Using PBE0@PBE in GPAW, we calculated the minimum direct gaps of 6 crystals of two elements, and the results are listed below. For the record, r2SCAN+rVV10 was used to relax the crystal structures before these values were calculated. Mean atomic mass needs no calculation of the crystal. It is fixed by the formula.

| crystal | mean atomic mass (u) | minimum direct gap (eV) |
|---|---|---|
| WTe2 (P6_3/mmc) | 146.3 | 2.091 |
| CdI2 (CdI2 type) | 122.1 | 4.237 |
| SnO (Pmn2_1) | 67.4 | 3.401 |
| GeH (P-3m1) | 36.8 | 2.333 |
| MoO3 (Pnma) | 36.0 | 5.153 |
| B2O3 (R-3c) | 13.9 | 7.640 |

A higher mean atomic mass mostly comes with a smaller minimum direct gap in this table, though not in every case. Exceptions exist. For CdI2, the mean atomic mass is 122.1 u and the minimum direct gap 4.237 eV, for GeH they are 36.8 u and 2.333 eV, so the mean atomic mass of CdI2 is higher while its minimum direct gap is larger. A mean minimum direct gap of 5.398 eV applies to the 3 crystals that contain oxygen, against 2.887 eV for all other entries.